**Comparing films with (100) faces by mean nearest-neighbour distance and surface energy**

Here are 11 films with (100) faces with their mean nearest-neighbour distance and surface energy. Every value comes from a PET-OMat-S calculation run in UPET.

\begin{tabular}{lrrrr}
\hline
crystal & crystal structure & film & mean nearest-neighbour distance (Å) & surface energy (J/m²) \\
\hline
HfIrSi2(100) & Pmn2\_1 & 12.1 Å & 2.53 & 1.391 \\
ZrGa3(100) & I4/mmm & 8.0 Å & 2.73 & 1.211 \\
CaCoNiP2(100) & I-4m2 & 7.7 Å & 2.30 & 1.069 \\
BaPd2As2(100) & I4/mmm & 9.0 Å & 2.67 & 0.514 \\
ScPd7As2(100) & I4/mmm & 6.0 Å & 2.56 & 1.180 \\
LiAgSe(100) & P2\_1 & 8.2 Å & 2.53 & 0.252 \\
CeRu2Si2(100) & I4/mmm & 8.3 Å & 2.51 & 1.969 \\
Sc5InN6(100) & C2/m & 9.5 Å & 2.14 & 2.490 \\
YScO3(100) & Pnma & 8.6 Å & 2.08 & 1.208 \\
Hf3WO8(100) & Cmmm & 6.8 Å & 1.99 & 0.961 \\
HfNiGe2(100) & Pmn2\_1 & 5.8 Å & 2.50 & 1.181 \\
\hline
\end{tabular}

ZrGa3(100) has the largest mean nearest-neighbour distance in the table, at 2.73 Å, and Hf3WO8(100) the smallest, at 1.99 Å. In this set, the mean nearest-neighbour distance does not follow the surface energy in any obvious way. With 1.211 J/m² and 1.208 J/m², ZrGa3(100) and YScO3(100) are almost twins in surface energy. Their mean nearest-neighbour distance is another matter: 2.73 Å for ZrGa3(100), 2.08 Å for YScO3(100).